Band gap, minimum optical phonon frequency and maximum zone-centre phonon frequency without LO shift across crystals that contain scandium

The table below lists band gap, minimum optical phonon frequency and maximum zone-centre phonon frequency without LO shift for 12 crystals that contain scandium. All values were calculated with revPBE in SIESTA 5.4.2.

```
crystal,structure,band gap (eV),min. optical phonon at Γ (cm⁻¹),"max. phonon at Γ, no LO shift (cm⁻¹)"
Li2ScAlO4,P-3m1,3.417,-163,916
ScAlCu2O4,P-3m1,1.692,46,723
ScAlAg2O4,P-3m1,1.498,39,677
ScAlGa2N4,P-42m,2.407,180,674
ScGaO3,R32,3.500,157,617
Sc3GaN4,P-43m,1.964,195,607
ScAlIn2O4,P-3m1,0.000,34,601
ScGaO3,cubic perovskite,0.000,-214,586
ScInN2,R-3m,1.799,125,555
ScN,P6_3/mmc,0.494,207,493
Sc3AlC,Pm-3m,0.000,188,445
ScAu2,I4/mmm,0.000,96,183
```

Crystals with a larger band gap mostly have a higher maximum zone-centre phonon frequency without LO shift as well. It is a tendency, not a strict rule. ScGaO3 (R32) and ScAlCu2O4 go against this. ScGaO3 (R32) has the larger band gap, 3.500 eV against 1.692 eV. Yet its maximum zone-centre phonon frequency without LO shift is lower, 617 cm⁻¹ against 723 cm⁻¹. A further case is Sc3GaN4 next to ScAlAg2O4. The band gap is 1.964 eV for Sc3GaN4 and 1.498 eV for ScAlAg2O4, which makes it larger for Sc3GaN4. The maximum zone-centre phonon frequency without LO shift of Sc3GaN4, at 607 cm⁻¹, is still lower than that of ScAlAg2O4, at 677 cm⁻¹. With revPBE, calculated band gaps usually come out smaller than measured ones. Please read the negative entries in the phonon table as imaginary frequencies. Each of them shows that the structure is not stable in this form.